### Crystals that contain chromium: volume per atom, formation energy and maximum atomic spin moment

This table gives the volume per atom, formation energy and maximum atomic spin moment of 10 crystals that contain chromium. The values come from PBE calculations run in VASP. No calculation was needed for the mean atomic mass. The formula determines it.

```
crystal,structure,volume per atom (Å³),mean atomic mass (u),formation energy (eV/atom),max. spin moment of an atom (μB)
Ba2CrSi3,Pnma,26.7,68.5,-0.236,3.1
TiCrTe2,P-3m1,22.4,88.8,-0.316,3.5
CrSnS4,Cmmm,20.8,49.8,-0.267,2.4
La6Cr6P17,Fmm2,19.8,57.7,-0.678,2.9
Zr4CrGa3,I4/mcm,18.8,78.3,-0.422,2.7
Cr10FeSb6,P-31m,17.4,76.8,0.382,3.1
Cr2Ru3Si,P6_3/mmc,14.0,72.5,0.143,2.0
Cr3SiP,Pnma,12.2,43.0,-0.305,0.9
TiCrPb2O6,P4/mmm,12.1,61.0,-1.913,2.0
Cr9FeB6,I4/m,9.1,36.8,-0.408,1.0
```

A larger volume per atom tends to go with a larger maximum atomic spin moment. The rule does not hold for every pair. CrSnS4 and Cr10FeSb6 go against this tendency. CrSnS4 has the larger volume per atom of the two (20.8 Å³ against 17.4 Å³). Yet its maximum atomic spin moment is smaller (2.4 μB against 3.1 μB).

Cr3SiP and TiCrPb2O6 agree closely in volume per atom, with 12.2 Å³ and 12.1 Å³. They differ clearly in maximum atomic spin moment, with 0.9 μB and 2.0 μB. The maximum atomic spin moment ranges from 0.9 μB for Cr3SiP to 3.5 μB for TiCrTe2.